## Crystals with the rock-salt structure: density and lattice parameter a

The table below holds the density and lattice parameter a for 10 crystals with the rock-salt structure. All values are computed with PET-OMAD-S in UPET.

\begin{tabular}{lrr}
\hline
crystal & density (g/cm³) & a (Å) \\
\hline
RbCl & 2.87 & 6.5430 \\
RbH & 2.75 & 5.9333 \\
LiI & 4.33 & 5.8985 \\
GeSb & 6.86 & 5.7296 \\
InS & 5.55 & 5.6012 \\
CdAs & 7.22 & 5.5662 \\
AlAs & 4.70 & 5.2424 \\
PdSi & 7.24 & 4.9791 \\
TaB & 13.36 & 4.5688 \\
CuF & 6.16 & 4.4642 \\
\hline
\end{tabular}

The density and the lattice parameter a tend to run against each other: where the density is higher, the lattice parameter a is mostly smaller. Against this tendency, the lattice parameter a of GeSb (5.7296 Å) is larger than that of AlAs (5.2424 Å), although GeSb has a higher density (6.86 g/cm³ against 4.70 g/cm³). In this table RbCl reaches the largest lattice parameter a, 6.5430 Å, while CuF has the smallest lattice parameter a, 4.4642 Å.